The minimum direct gaps of crystals of space group P-3m1 from calculation

This table holds calculated minimum direct gaps for 8 crystals of space group P-3m1. The calculations used PBEsol and were run in Quantum ESPRESSO 7.5. For the structures, I used the result of a relaxation with PBE done before these runs. Unlike the other columns, the mean atomic mass follows from the formula alone and needs no calculation.

| crystal | mean atomic mass (u) | minimum direct gap (eV) |
|---|---|---|
| AlInCu2S4 | 49.64 | 1.2 |
| SrMg2N2 | 32.85 | 1.7 |
| YScAl2O6 | 28.38 | 4.0 |
| AlInCu2O4 | 41.61 | 1.2 |
| CaZn2As2 | 64.14 | 0.3 |
| LaYO3 | 55.16 | 3.9 |
| ScInF6 | 34.22 | 4.0 |
| AlInCu2Se4 | 73.10 | 0.5 |

The 3 crystals that contain copper have a mean minimum direct gap of 1.0 eV, the others a mean of 2.8 eV. The minimum direct gap and the mean atomic mass tend to move in opposite directions in this set. An exception to this is LaYO3. Its minimum direct gap (3.9 eV) is larger than that of AlInCu2O4 (1.2 eV), yet its mean atomic mass (55.16 u) is higher than the 41.61 u of AlInCu2O4.